**Calculated distance to the site's neighbours, change in volume per atom and substitution energy for point defects in crystals that contain cadmium**

Using r2SCAN in VASP 6.6.1, the distance to the site's neighbours, change in volume per atom and substitution energy were calculated for 7 point defects in crystals that contain cadmium, and the results are tabulated below.

```json
[
  {"crystal": "Mg2BeCd2Te5", "crystal structure": "R3m", "defect": "S-doped, cell of 30 atoms", "mean distance to neighbours (Å)": 2.5054, "change in volume (%)": -2.60, "substitution energy (eV)": -0.9},
  {"crystal": "Cd3Se2S", "crystal structure": "P-3m1", "defect": "Sb-doped, cell of 24 atoms", "mean distance to neighbours (Å)": 2.8875, "change in volume (%)": 3.09, "substitution energy (eV)": 2.4},
  {"crystal": "CdTe", "crystal structure": "zinc blende", "defect": "Hg-doped, cell of 32 atoms", "mean distance to neighbours (Å)": 2.8503, "change in volume (%)": 0.05, "substitution energy (eV)": 0.8},
  {"crystal": "Cd4Te2SeS", "crystal structure": "R3m", "defect": "Ag-doped, cell of 32 atoms", "mean distance to neighbours (Å)": 2.6771, "change in volume (%)": -0.72, "substitution energy (eV)": 1.7},
  {"crystal": "KCdSb", "crystal structure": "P4/nmm", "defect": "Ge-doped, cell of 24 atoms", "mean distance to neighbours (Å)": 2.8117, "change in volume (%)": -1.75, "substitution energy (eV)": 1.2},
  {"crystal": "ZnCd2HgTe4", "crystal structure": "P3m1", "defect": "As-doped, cell of 32 atoms", "mean distance to neighbours (Å)": 2.5392, "change in volume (%)": -1.66, "substitution energy (eV)": 1.0},
  {"crystal": "Cd3SeS2", "crystal structure": "P3m1", "defect": "As-doped, cell of 24 atoms", "mean distance to neighbours (Å)": 2.6113, "change in volume (%)": 0.96, "substitution energy (eV)": 2.4}
]
```

- Sb-doped Cd3Se2S has the largest change in volume per atom (3.09 %), while S-doped Mg2BeCd2Te5 has the smallest change in volume per atom (-2.60 %).
- The substitution energy and the change in volume per atom broadly move together: crystals with a higher substitution energy generally have a larger change in volume per atom.
- Compare Ge-doped KCdSb with Hg-doped CdTe: the substitution energy is 1.2 eV against 0.8 eV, so higher for Ge-doped KCdSb, while the change in volume per atom of Ge-doped KCdSb is smaller, -1.75 % against 0.05 %.
- The 3 crystals that contain sulfur have a mean change in volume per atom of 1.11 %, against -1.49 % for the others.